### Summary: density and maximum atomic spin moment of crystals that contain praseodymium

Using VASP with PBEsol, I calculated the density and maximum atomic spin moment of 9 crystals that contain praseodymium, and these are the values.

| crystal | density (g/cm³) | max. spin moment of an atom (μB) |
|---|---|---|
| Pr2TiMnO6 (Fm-3m) | 7.2 | 2.10 |
| Li2PrAl2 (P4/nmm) | 3.4 | 2.02 |
| PrCdAu2 (Heusler) | 12.6 | 1.97 |
| PrClO (P4/nmm) | 6.0 | 1.90 |
| Pr2CuS4 (I4/mmm) | 5.6 | 1.89 |
| PrBrO (P4/nmm) | 6.4 | 1.89 |
| PrNi2Si3 (P6/mmm) | 6.7 | 1.82 |
| BaSrPrSbO6 (F-43m) | 6.3 | 1.79 |
| PrPt3 (Cu3Au type) | 17.5 | 1.54 |

The maximum atomic spin moment ranges from 1.54 μB for PrPt3 to 2.10 μB for Pr2TiMnO6. In this table I see no clear relation between the density and the maximum atomic spin moment.